We consider 9 crystals that contain iron. Their degree of spin polarisation near the Fermi level, formation energy, density of states near the Fermi level and net spin moment per atom were computed in SIESTA at the vdW-DF-C09 level and are listed below.

```
crystal        structure  degree of spin polarisation (%)  formation energy (eV/atom)  DOS within 0.2 eV of the Fermi level (states/eV per atom)  net moment per atom (μB)
SrFeCO2           P4/mmm                              4.3                       -1.12                                                       0.37                      0.34
CaFeCO2           P4/mmm                              8.3                       -1.06                                                       0.38                      0.31
FeMoPbP               Pm                             23.0                        0.05                                                       0.54                      0.23
Fe4N               Pm-3m                             34.8                       -0.20                                                       1.30                      1.72
Ti2FeTe3Se            Cm                             35.5                       -0.59                                                       1.06                      0.34
FePbCO2           P4/mmm                             35.8                       -0.25                                                       0.41                      0.32
FeNiPd2             P2/m                             70.3                        0.03                                                       0.99                      1.08
Fe2Ni       antifluorite                             71.0                        0.61                                                       1.12                      2.12
TiFeBi2O6            R-3                             94.9                       -1.89                                                       0.39                      0.40
```

The formation energy spans a range from -1.89 eV/atom for TiFeBi2O6 to 0.61 eV/atom for Fe2Ni. On the whole, the formation energy is higher where the density of states near the Fermi level is higher. This is a tendency, not a law. Not every pair follows this. Fe4N has a density of states near the Fermi level of 1.30 states/eV per atom, and FeMoPbP one of 0.54 states/eV per atom. The formation energy of Fe4N is lower, however, at -0.20 eV/atom compared with 0.05 eV/atom. Consider the 4 crystals that contain oxygen. Their mean formation energy is -1.08 eV/atom. The remaining crystals average -0.02 eV/atom.